### Volume per atom and minimum optical phonon frequency for crystals that contain germanium

Each of the 9 crystals that contain germanium below appears with its volume per atom and minimum optical phonon frequency, computed with PET-OMAD-S in UPET.

| crystal | volume per atom (Å³) | min. optical phonon at Γ (cm⁻¹) |
|---|---|---|
| SiGe5P8 (Pm) | 22.05 | -152.49 |
| ZrSi5Ge6 (Pmm2) | 22.39 | -34.16 |
| TiPdGe (P4/nmm) | 15.43 | 74.51 |
| Zr3Ge3N8 (R-3m) | 11.82 | -25.61 |
| Si7Ge5 (Pmm2) | 21.01 | 64.83 |
| Ta3Nb3Ge2 (R32) | 16.69 | 83.79 |
| Ge9Sn4C3 (P3m1) | 20.81 | 26.60 |
| Re2SiGe (P2_1) | 14.01 | 90.97 |
| Sc2GeTe4 (I-4m2) | 27.98 | -28.92 |

At 90.97 cm⁻¹, the minimum optical phonon frequency of Re2SiGe is the highest in the table, while SiGe5P8 has the lowest, -152.49 cm⁻¹. Where the volume per atom is larger, the minimum optical phonon frequency is in most cases lower. One case against the tendency: Ta3Nb3Ge2, with a larger volume per atom than Zr3Ge3N8 (16.69 Å³ against 11.82 Å³), has a minimum optical phonon frequency of 83.79 cm⁻¹, which is higher than the -25.61 cm⁻¹ of Zr3Ge3N8. SiGe5P8 and ZrSi5Ge6 have nearly the same volume per atom (22.05 Å³ and 22.39 Å³) but clearly different values of minimum optical phonon frequency (-152.49 cm⁻¹ and -34.16 cm⁻¹). Negative entries in this table stand for imaginary frequencies. A structure with such a mode is not stable in the form shown.